# Computed minimum direct gaps of crystals that contain germanium

The table lists minimum direct gaps for 9 crystals that contain germanium, calculated at the PBEsol level with VASP. Geometries come from an earlier relaxation with rVV10. Mean atomic masses derive from the chemical formulas, not from the calculations.

| crystal | structure | mean atomic mass (u) | minimum direct gap (eV) |
|---|---|---|---|
| GeBi3SbTe7 | P3m1 | 142.88 | 0.326 |
| InGeBi3Te7 | P3m1 | 142.30 | 0.498 |
| Ge2Sb2Te5 | P-3m1 | 114.09 | 0.325 |
| Y2Ge2Te5 | P-3m1 | 106.79 | 0.856 |
| Sc2Ge2Te5 | P-3m1 | 97.02 | 0.834 |
| Ge2SeS | P2_1/m | 64.07 | 1.115 |
| Lu2Ge2O5 | P-3m1 | 63.91 | 0.842 |
| Y2Ge2O5 | P-3m1 | 44.79 | 0.856 |
| Sc2Ge2O5 | P-3m1 | 35.02 | 0.976 |

The minimum direct gap is largest for Ge2SeS, at 1.115 eV, and smallest for Ge2Sb2Te5, at 0.325 eV. Minimum direct gap and mean atomic mass tend to move in opposite directions across the table. One departure: Ge2SeS exceeds Y2Ge2O5 in minimum direct gap (1.115 eV against 0.856 eV), while its mean atomic mass of 64.07 u is higher than the 44.79 u of Y2Ge2O5.